## Table of volume per atom and density for crystals that contain chlorine

The values in this table are volume per atom and density for 12 crystals that contain chlorine, calculated in UPET at the PET-OMat-S+D3(BJ) level. The mean atomic mass column comes from the chemical formula alone, not from the calculations.

| crystal | structure | volume per atom (Å³) | density (g/cm³) | mean atomic mass (u) |
|---|---|---|---|---|
| HgCl2 | Cmc2_1 | 28.86 | 5.21 | 90 |
| Cd4AsPCl2 | P1 | 28.27 | 4.60 | 78 |
| GaTeCl | Pnnm | 28.47 | 4.53 | 78 |
| Zr2Br5Cl3 | P1 | 30.90 | 3.70 | 69 |
| SbI3Cl8 | P-1 | 31.65 | 3.44 | 66 |
| CsInCl4 | P4_2/nmc | 37.82 | 2.85 | 65 |
| BaClF | P4/nmm | 23.60 | 4.50 | 64 |
| ZrHfCl8 | P2 | 27.54 | 3.34 | 55 |
| ZnCl2 | Pnnm | 20.69 | 3.65 | 45 |
| BeBrCl | Pban | 24.43 | 2.82 | 41 |
| BeBrCl | Ima2 | 24.32 | 2.83 | 41 |
| Li4NCl | R-3m | 11.75 | 1.82 | 13 |

The density and the mean atomic mass broadly move together here. A higher density usually means a higher mean atomic mass, though not in every case. ZnCl2 and CsInCl4 are a case where the trend breaks. Although ZnCl2 has the higher density, at 3.65 g/cm³ versus 2.85 g/cm³, its mean atomic mass is lower, at 45 u versus 65 u.

The atoms of CsInCl4 are heavier than those of ZnCl2, yet CsInCl4 is the less dense of the two. The reason is that they take up more room: the volume per atom is 37.82 Å³ for CsInCl4 against 20.69 Å³ for ZnCl2. Since density is mean atomic mass over volume per atom, the extra volume outweighs the extra mass. BaClF and SbI3Cl8 are another exception: BaClF has the higher density of the two (4.50 g/cm³ against 3.44 g/cm³), yet its mean atomic mass is lower, at 64 u compared with 66 u for SbI3Cl8. The volume per atom explains why SbI3Cl8 is less dense than BaClF despite its heavier atoms. In SbI3Cl8 it is 31.65 Å³, in BaClF it is 23.60 Å³, and density is mean atomic mass divided by that volume. At the top end of the density column sits HgCl2 with 5.21 g/cm³. At the bottom end sits Li4NCl with 1.82 g/cm³.